Table of bulk modulus, formation energy and minimum optical phonon frequency for crystals of space group Imma

The table lists the bulk modulus, formation energy and minimum optical phonon frequency of 6 crystals of space group Imma, calculated with MACE-MPA-0 in MACE 0.3.16.

\begin{tabular}{lrrr}
\hline
crystal & bulk modulus (GPa) & formation energy (eV/atom) & min. optical phonon at Γ (cm⁻¹) \\
\hline
FeCoB2 & 261.36 & -0.36 & 171 \\
HfVMn & 189.18 & -0.27 & 115 \\
TiVMn & 181.56 & -0.26 & 136 \\
ZrVMn & 172.13 & -0.21 & 137 \\
LiTaTeO6 & 105.47 & -2.00 & -268 \\
WSnS4 & 36.41 & -0.41 & -154 \\
\hline
\end{tabular}

Crystals with a higher bulk modulus generally had a higher minimum optical phonon frequency, although the trend was not strict. The trend was broken by HfVMn and ZrVMn: although the bulk modulus was higher for HfVMn (189.18 GPa) than for ZrVMn (172.13 GPa), the minimum optical phonon frequency of HfVMn was lower, at 115 cm⁻¹ against 137 cm⁻¹. Where a phonon frequency appears as a negative value in the table, it stands for an imaginary frequency. Such frequencies indicated that the structure in this form was not stable.